I ran PBEsol calculations in VASP 6.6.1 for 15 crystals of space group P-4m2 and collected their mean nearest-neighbour distance, formation energy and minimum direct gap in the table below.

| crystal | mean nearest-neighbour distance (Å) | formation energy (eV/atom) | minimum direct gap (eV) |
|---|---|---|---|
| ZrTiPd2Sn2 | 2.687 | -0.7240 | 0.50 |
| Al3InSb2As2 | 2.575 | -0.1935 | 0.82 |
| Cs2K3CuTeO2 | 2.570 | -1.0557 | 0.85 |
| Al4As3P | 2.430 | -0.4650 | 1.32 |
| Zn4TeSeS2 | 2.394 | -0.6319 | 0.96 |
| Si5Ge3 | 2.382 | 0.0117 | 0.50 |
| B2BiAs | 2.170 | 0.4860 | 0.74 |
| LaTaO4 | 2.158 | -3.0220 | 2.48 |
| HfTiN2F2 | 2.089 | -2.2023 | 2.40 |
| ZrHfO4 | 2.067 | -3.5917 | 4.32 |
| HfSn3O8 | 2.037 | -2.1344 | 1.42 |
| TaAsO4 | 2.027 | -1.9517 | 1.36 |
| ScAl5N6 | 1.918 | -1.4914 | 2.70 |
| ZrSiO4 | 1.887 | -2.7014 | 2.22 |
| KLiH2O2 | 1.482 | -1.2741 | 3.34 |

As a rule in this table, a higher formation energy goes together with a smaller minimum direct gap. An exception is KLiH2O2: its formation energy is higher than that of ZrSiO4 (-1.2741 eV/atom against -2.7014 eV/atom), yet its minimum direct gap is larger (3.34 eV against 2.22 eV). Likewise, Al3InSb2As2 does not follow the trend when set against ZrTiPd2Sn2: with -0.1935 eV/atom its formation energy is higher than the -0.7240 eV/atom of ZrTiPd2Sn2, and still its minimum direct gap is larger (0.82 eV vs. 0.50 eV). I split the table: the 7 crystals that contain oxygen average -2.2473 eV/atom in formation energy, the remaining ones -0.6513 eV/atom.